## Calculated formation energy and volume per atom across crystals that contain silicon

Calculations with PET-MAD-S 1.6 in UPET supplied the formation energy and volume per atom shown here for 6 crystals that contain silicon. The mean atomic mass needs no calculation beyond the formula itself.

```
crystal     structure  mean atomic mass (u)  formation energy (eV/atom)  volume per atom (Å³)
HfSi             Cmmm                 103.3                       -0.44                  17.5
W2MoSiC2         Amm2                  86.0                       -0.05                  12.1
Zr2TaNbSi4       Pmmm                  71.1                       -0.38                  17.0
Si3GeSnC3        Pmm2                  39.0                        0.16                  13.5
Cs2SiF6         Fm-3m                  45.3                       -3.45                  19.5
NbW2Si6          C2/m                  69.9                       -0.36                  13.7
```

- Crystals with a higher formation energy mostly have a smaller volume per atom, though there are exceptions.
- Si3GeSnC3 and W2MoSiC2 run against this tendency: Si3GeSnC3 has the higher formation energy of the two (0.16 eV/atom against -0.05 eV/atom), yet its volume per atom is larger (13.5 Å³ against 12.1 Å³).
- Among all entries, Si3GeSnC3 shows the highest formation energy (0.16 eV/atom) and Cs2SiF6 the lowest (-3.45 eV/atom).